Net spin moments per atom for crystals of space group I4_1/amd

The net spin moments per atom of 6 crystals of space group I4_1/amd in this table come from PW91 calculations in FLEUR. The structures used here are PBE relaxations. Mean atomic mass is fixed by the formula, so it is not a result of these calculations.

| crystal | mean atomic mass (u) | net moment per atom (μB) |
|---|---|---|
| MnFeO2 | 36 | 2.14 |
| MnCoO2 | 36 | 1.72 |
| MnNiO2 | 36 | 1.55 |
| MnZnO2 | 38 | 1.24 |
| CaMnSe2 | 63 | 0.00 |
| MnPbSe2 | 105 | 0.00 |

The mean atomic mass and the net spin moment per atom tend to move in opposite directions: a higher mean atomic mass mostly comes with a smaller net spin moment per atom.